All entries in the table come from MACE-MPA-0 calculations in MACE and give the mean nearest-neighbour distance, maximum zone-centre phonon frequency without LO shift, minimum optical phonon frequency and density of 12 crystals that contain aluminium.

| crystal | mean nearest-neighbour distance (Å) | max. phonon at Γ, no LO shift (cm⁻¹) | min. optical phonon at Γ (cm⁻¹) | density (g/cm³) |
|---|---|---|---|---|
| AlGaPN (Cm) | 2.0712 | 614 | 77.89 | 3.8 |
| YSc3Al2N6 (Pmm2) | 2.1458 | 687 | -196.64 | 4.5 |
| ScAlCu2O4 (C2/m) | 1.8947 | 698 | 92.05 | 4.7 |
| LaAl2FeO6 (R32) | 1.9688 | 722 | -207.58 | 5.5 |
| Cr4AlGaB4 (Cmmm) | 2.0285 | 898 | 141.05 | 6.1 |
| La2AlGa3Ni2 (Amm2) | 2.6440 | 275 | 62.51 | 6.5 |
| AlFe3 (Fm-3m) | 2.5025 | 330 | 192.80 | 6.7 |
| La2AlBiO6 (Fm-3m) | 2.1178 | 750 | -264.47 | 7.3 |
| ZnAlNi6C2 (P4/mmm) | 2.0315 | 598 | 59.88 | 7.3 |
| Al7CoW4 (Imm2) | 2.6118 | 331 | 44.76 | 9.3 |
| TaNb2AlCo8 (R3m) | 2.4828 | 335 | 41.66 | 9.6 |
| Al2NiPtRu (I4mm) | 2.5071 | 333 | 110.99 | 9.9 |

The maximum zone-centre phonon frequency without LO shift is usually lower where the mean nearest-neighbour distance is larger. YSc3Al2N6 runs against this trend: its mean nearest-neighbour distance is larger than that of ZnAlNi6C2 (2.1458 Å against 2.0315 Å), yet its maximum zone-centre phonon frequency without LO shift is higher (687 cm⁻¹ against 598 cm⁻¹). The comparison of Cr4AlGaB4 with ScAlCu2O4 also runs against the tendency. Cr4AlGaB4 has a larger mean nearest-neighbour distance, 2.0285 Å compared with 1.8947 Å, while its maximum zone-centre phonon frequency without LO shift, 898 cm⁻¹, is higher than that of ScAlCu2O4, 698 cm⁻¹. La2AlGa3Ni2 has the largest mean nearest-neighbour distance (2.6440 Å) and ScAlCu2O4 the smallest mean nearest-neighbour distance (1.8947 Å). For Cr4AlGaB4 and ZnAlNi6C2, the mean nearest-neighbour distance is almost the same, 2.0285 Å and 2.0315 Å, whereas the maximum zone-centre phonon frequency without LO shift is clearly different, 898 cm⁻¹ and 598 cm⁻¹. Negative entries in the phonon table denote imaginary frequencies. Such modes indicate that the structure is not stable in this form.